### Table of volumes per atom for crystals of space group P6/mmm that contain fluorine

Calculations with PBE in VASP 6.6.1 yield the volumes per atom for 11 crystals of space group P6/mmm that contain fluorine. These values make up the table. The formula alone fixes the mean atomic mass listed in the table.

```
crystal  volume per atom (Å³)  mean atomic mass (u)
Tb2PbF                  32.56                 136.0
Y2SiF2                  29.53                  48.8
Nb2Sb3F                 24.06                  95.0
Hf5F                    21.04                 151.9
TaAl2F                  20.08                  63.5
Ge4F                    19.38                  61.9
HfNbF3                  19.36                  65.7
V3Se4F                  17.96                  61.0
Co4F                    14.70                  50.9
Si3F4                   13.42                  22.9
NaF2                    13.00                  20.3
```

The volume per atom ranges from 13.00 Å³ for NaF2 to 32.56 Å³ for Tb2PbF. The mean atomic mass and the volume per atom mostly rise together in this table. HfNbF3 and Y2SiF2 form an exception. The mean atomic mass of HfNbF3 (65.7 u) is higher than that of Y2SiF2 (48.8 u). Even so, the volume per atom of HfNbF3 (19.36 Å³) is smaller than that of Y2SiF2 (29.53 Å³). Volumes calculated with PBE are usually slightly larger than measured ones. As a result, the densities are slightly too low.